### Calculated distance to the site's neighbours and substitution energy of bromine-doped crystals

This table contains distance to the site's neighbours and substitution energy of 14 bromine-doped crystals. The values come from PET-OMat-S calculations run in UPET 0.3.1.

```
crystal	crystal structure	defect	mean distance to neighbours (Å)	substitution energy (eV)
SnPbTeSe	R3m	Br-doped, cell of 28 atoms	3.3247	-0.562
NaSc2AgTe4	P4/mmm	Br-doped, cell of 32 atoms	3.0947	-0.255
Cd5Te2SeS2	R3m	Br-doped, cell of 30 atoms	2.9690	-0.394
ZrHfNbTe6	–	Br-doped, sheet, cell of 27 atoms	2.8306	-0.911
MgCdS2	R3m	Br-doped, cell of 28 atoms	2.8287	0.637
Mg4TeS3	Pm	Br-doped, cell of 32 atoms	2.8174	-0.052
CuAgAs2Te2	Pmn2_1	Br-doped, cell of 24 atoms	2.8138	-0.188
Mg2SeS	C2/m	Br-doped, −2.4% biaxial strain in the (11-20) plane, cell of 36 atoms	2.8032	1.256
TaTeF2	P4/mmm	Br-doped, cell of 32 atoms	2.7472	-0.720
Hf2S	P6_3/mmc	Br-doped, cell of 24 atoms	2.7443	2.412
Li2S	Immm	Br-doped, +3.6% biaxial strain in the (110) plane, cell of 24 atoms	2.7403	1.435
WSeS	–	Br-doped, sheet, cell of 36 atoms	2.6423	1.161
WS2	–	Br-doped, sheet, cell of 36 atoms	2.6381	1.206
W3Se5S	–	Br-doped, sheet, cell of 36 atoms	2.6254	0.934
```

The data show a tendency for distance to the site's neighbours to decrease as substitution energy increases: entries with a higher substitution energy mostly have a smaller distance to the site's neighbours. Br-doped MgCdS2 and Br-doped TaTeF2 do not follow this tendency. Br-doped MgCdS2 has the higher substitution energy (0.637 eV against -0.720 eV), but its distance to the site's neighbours is larger (2.8287 Å against 2.7472 Å).

The highest substitution energy in the table belongs to Br-doped Hf2S (2.412 eV), the lowest to Br-doped ZrHfNbTe6 (-0.911 eV). Averaged over the 7 entries that contain tellurium, the substitution energy is -0.440 eV, compared with 1.292 eV for the rest. The energies below are for neutral defects and assume that atoms are exchanged with the pure elements.